What follows is a table of 10 crystals that contain cobalt, each given with its bulk modulus, Poisson's ratio and elastic constant C33. None of these figures was measured: they come from calculations with PET-OMat-S, carried out in UPET.

| crystal | bulk modulus (GPa) | Poisson's ratio | C33 (GPa) |
|---|---|---|---|
| NbCoB (P-62m) | 249.30 | 0.2678 | 361 |
| FeCoP (P-62m) | 214.02 | 0.2910 | 362 |
| MnFeCo6Si8 (R3) | 212.76 | 0.2702 | 364 |
| AlCo2Ir (P4/mmm) | 191.73 | 0.2747 | 249 |
| FeCo2Cu (P4/mmm) | 173.77 | 0.3077 | 205 |
| Co3Ni2Pt (I4_1/amd) | 168.44 | 0.2652 | 247 |
| CrCo3 (R-3m) | 161.99 | 0.2577 | 379 |
| CoNiSiSn (P4mm) | 133.89 | 0.3757 | 150 |
| CoAg (WC type) | 124.84 | 0.3449 | 203 |
| Al5Co3Rh2 (P-6m2) | 107.06 | 0.3598 | 148 |

Crystals with a higher Poisson's ratio tend, on the whole, to have a lower elastic constant C33. The tendency does not hold everywhere. For FeCoP, the Poisson's ratio is 0.2910, above the 0.2652 of Co3Ni2Pt, but the elastic constant C33 of FeCoP, 362 GPa, is higher than that of Co3Ni2Pt, 247 GPa.

MnFeCo6Si8 and AlCo2Ir have nearly the same Poisson's ratio, 0.2702 and 0.2747, but clearly different elastic constants C33: 364 GPa and 249 GPa. Among these crystals, CoNiSiSn has the highest Poisson's ratio, at 0.3757, and CrCo3 the lowest, at 0.2577.